**Computed density of states near the Fermi level, surface energy and work function for films with (101) faces**

Listed below are 8 films with (101) faces together with their density of states near the Fermi level, surface energy and work function. These values were obtained from PBEsol calculations in VASP 6.6.1.

```
crystal        crystal structure    film  DOS within 0.2 eV of the Fermi level (states/eV per atom)  surface energy (J/m²)  work function (eV)
FeNi(101)                 P4/mmm   6.1 Å                                                       0.92                  2.498               5.003
CoMo(101)                 P4/mmm   4.3 Å                                                       1.35                  2.828               4.935
LaCo2P2(101)              I4/mmm   3.5 Å                                                       0.92                  1.567               4.526
BaIr2B2(101)              I4/mmm   3.7 Å                                                       0.50                  1.621               4.409
CoSn2(101)                I4/mcm  10.2 Å                                                       0.75                  0.942               4.385
RbFe2As2(101)             I4/mmm   3.6 Å                                                       0.63                  0.967               4.230
VSb2(101)                 I4/mcm   8.4 Å                                                       0.81                  0.887               4.202
RhPb2(101)                I4/mcm   4.4 Å                                                       0.81                  0.770               4.165
```

The data indicate that work function and surface energy tend to increase together. A larger work function is mostly accompanied by a higher surface energy. This does not hold for FeNi(101) and CoMo(101). The work function is 5.003 eV for FeNi(101) and 4.935 eV for CoMo(101), whereas the surface energy is 2.498 J/m² for FeNi(101) and 2.828 J/m² for CoMo(101), so that the surface energy of FeNi(101) is lower. The largest work function in the table belongs to FeNi(101) (5.003 eV). The smallest belongs to RhPb2(101) (4.165 eV).